Calculations with MACE-MPA-0 in MACE provided the density and volume per atom for the 9 crystals of three elements in the following table. From the formula alone follows the mean atomic mass, so this column is not a calculated result.

```
crystal            density (g/cm³)  volume per atom (Å³)  mean atomic mass (u)
VMnB8 (P2/m)                  4.21                  7.59                 19.24
SrMn2O4 (Fddd)                4.63                 13.40                 37.36
Al3Ga2P5 (I-4m2)              3.00                 20.79                 37.53
NbCrO4 (I-4m2)                4.60                 12.56                 34.82
TaMoN2 (P6_3/mmc)            12.17                 10.40                 76.23
InAu6Sn (P4/mmm)             15.21                 19.31                176.92
AlAsO4 (I-4)                  2.61                 17.60                 27.65
CoNi6Pt (Pmm2)               10.84                 11.61                 75.77
Ta5W3C8 (R-3m)               14.77                 10.91                 97.02
```

In this set of crystals, the volume per atom does not follow the density in any clear way. All densities here follow from one relation: mean atomic mass over volume per atom, converted from u/Å³ to g/cm³ by a factor of 1.6605.